# Films that contain aluminium: band gap, ionisation energy and electron affinity

The table below lists the band gap, ionisation energy and electron affinity of 12 films that contain aluminium. All values were calculated with r2SCAN in VASP. Before these calculations, all structures had been relaxed with PBEsol.

<table>
<tr><th>crystal</th><th>crystal structure</th><th>film</th><th>band gap (eV)</th><th>ionisation energy (eV)</th><th>electron affinity (eV)</th></tr>
<tr><td>AlAs(11-20)</td><td>wurtzite</td><td>16.0 Å</td><td>1.9</td><td>5.623</td><td>3.752</td></tr>
<tr><td>Sc3AlInN5(010)</td><td>Cm</td><td>4.5 Å</td><td>2.2</td><td>4.124</td><td>1.930</td></tr>
<tr><td>AlBAs2(11-20)</td><td>R3m</td><td>3.7 Å</td><td>1.8</td><td>5.728</td><td>3.943</td></tr>
<tr><td>Y2Al5In3N10(11-20)</td><td>–</td><td>8 Å, Y at the surface</td><td>1.8</td><td>3.709</td><td>1.867</td></tr>
<tr><td>AlP(110)</td><td>zinc blende</td><td>17.4 Å</td><td>1.5</td><td>6.004</td><td>4.540</td></tr>
<tr><td>InAlN2(110)</td><td>I-42d</td><td>10.0 Å</td><td>1.4</td><td>5.508</td><td>4.132</td></tr>
<tr><td>AlGaPN(11-20)</td><td>P3m1</td><td>5.2 Å</td><td>1.5</td><td>5.577</td><td>4.039</td></tr>
<tr><td>AlGaInAs3(100)</td><td>Imm2</td><td>8.2 Å</td><td>1.2</td><td>5.239</td><td>4.008</td></tr>
<tr><td>LaAlH6(11-20)</td><td>R-3m</td><td>12.9 Å</td><td>2.8</td><td>5.649</td><td>2.890</td></tr>
<tr><td>AlGa2Sb3(010)</td><td>Imm2</td><td>19.5 Å</td><td>0.7</td><td>4.800</td><td>4.079</td></tr>
<tr><td>AlGa3As2P2(010)</td><td>Cm</td><td>9.8 Å</td><td>1.1</td><td>5.450</td><td>4.340</td></tr>
<tr><td>ScAlGaN3(010)</td><td>Imm2</td><td>8.7 Å</td><td>2.4</td><td>4.606</td><td>2.216</td></tr>
</table>

The band gap ranged from 0.7 eV for AlGa2Sb3(010) to 2.8 eV for LaAlH6(11-20). Crystals with a larger electron affinity tended to have a smaller band gap. This did not hold for AlP(110) and AlGa2Sb3(010). The electron affinity of AlP(110) was larger, 4.540 eV against 4.079 eV, yet its band gap was larger, 1.5 eV against 0.7 eV. The mean band gap was 1.4 eV for the 5 crystals that contain gallium and 1.9 eV for the remaining ones.